**A survey of crystals that contain selenium by calculated volume per atom and density**

For 11 crystals that contain selenium, the volume per atom and density listed here were calculated with PBE, using VASP 6.6.1. Mean atomic masses are taken from the formula rather than from the calculations.

```
crystal          structure  volume per atom (Å³)  density (g/cm³)  mean atomic mass (u)
Be3Se           Cu3Au type                  12.0              3.7                    27
Sc2GeSe             P4/mmm                  20.8              4.8                    60
MgSe3           Cu3Au type                  21.0              5.2                    65
Zn2BeSe3              P31m                  21.4              4.9                    63
Ti2Se3               P-3m1                  21.5              5.1                    67
TiWSe3    cubic perovskite                  23.7              6.6                    94
PtTeSe3   cubic perovskite                  24.5              7.6                   112
SbSe             rock salt                  26.9              6.2                   100
GeSn5Se6            P4/mmm                  27.0              5.8                    95
Zr3SnSe               Cmmm                  29.8              5.2                    94
In2SbSe3            P4/mmm                  47.6              3.4                    98
```

As a rule, the volume per atom tends to be larger where the mean atomic mass is higher. One exception is PtTeSe3: its mean atomic mass is higher than that of Zr3SnSe (112 u against 94 u), yet its volume per atom, 24.5 Å³, is smaller than that of Zr3SnSe, 29.8 Å³. Across the table, the volume per atom is largest for In2SbSe3 (47.6 Å³) and smallest for Be3Se (12.0 Å³).